## Calculated effective electron mass, density and effective hole mass for crystals that contain phosphorus

Calculations with PBE in VASP gave the effective electron mass, density and effective hole mass of the 10 crystals that contain phosphorus listed here.

| crystal | structure | electron mass (mₑ) | density (g/cm³) | hole mass (mₑ) |
|---|---|---|---|---|
| Ga3In4P7 | R3m | 0.1 | 4.4 | 0.140 |
| AlGa3P4 | R3m | 0.4 | 3.6 | 0.255 |
| Al2Ga3SbAs3P | Cm | 0.1 | 4.4 | 0.143 |
| AlGa3In2As3P3 | P1 | 0.1 | 4.5 | 0.130 |
| Al6Sb5P | Cm | 0.1 | 3.9 | 0.196 |
| Al8In2Sb5P5 | Cm | 0.1 | 3.8 | 0.324 |
| BeAl2P2S | P-6m2 | 0.4 | 2.3 | 0.413 |
| Al5GaP6 | P3m1 | 0.3 | 2.6 | 0.335 |
| Al4AsP3 | Pm | 0.2 | 2.6 | 0.229 |
| Li2ZnCdP2 | R3m | 0.1 | 4.0 | 0.194 |

As a tendency, the effective hole mass was smaller for crystals with a higher density. Against this tendency, the effective hole mass of Al8In2Sb5P5 (0.324 mₑ) was larger than that of Al4AsP3 (0.229 mₑ), even though its density was higher (3.8 g/cm³ against 2.6 g/cm³). Averaged over the 3 crystals that contain indium, the density was 4.2 g/cm³. For the remaining crystals the mean was 3.3 g/cm³. The highest density was found for AlGa3In2As3P3, at 4.5 g/cm³. The lowest density belonged to BeAl2P2S, at 2.3 g/cm³.